### Computed values of lattice parameter a, density and lattice parameter b for crystals of space group Cmm2 that contain sulfur

Calculations with PET-OMAD-S in UPET were carried out for 9 crystals of space group Cmm2 that contain sulfur, and the resulting lattice parameter a, density and lattice parameter b are tabulated below. Unlike the other columns, the mean atomic mass is obtained from the formula alone and was not calculated.

```
crystal        a (Å)  density (g/cm³)  mean atomic mass (u)   b (Å)
NbAu3Se2S2      8.25              7.2                113.23   8.574
TiVW2S8         8.15              5.6                 60.25   8.158
NbAg3Te2S2      8.26              5.4                 91.98   9.051
Zn3CdTe2S2      8.20              5.3                 78.48   8.292
Zn6Cd2Te2SeS5   8.02              5.0                 69.47   8.046
Na2Cd3Se2S2     8.59              4.3                 67.25   8.848
Cs4SnTe2S2      9.94              4.2                107.74  10.636
Mg3CdSe2S2      8.24              3.4                 50.92   8.254
Li3NbTe2S2      8.27              2.9                 54.13   9.420
```

A tendency can be seen in the table: where the lattice parameter a is larger, the lattice parameter b is usually larger too. An exception to this is found in Na2Cd3Se2S2 and NbAg3Te2S2. The lattice parameter a of Na2Cd3Se2S2 is larger (8.59 Å against 8.26 Å), yet its lattice parameter b is smaller, at 8.848 Å compared with 9.051 Å. The largest lattice parameter b in the table is found for Cs4SnTe2S2, at 10.636 Å, and the smallest lattice parameter b for Zn6Cd2Te2SeS5, at 8.046 Å. Whether all of these crystals can actually be made is not shown by calculations of this kind, and some exist only on paper.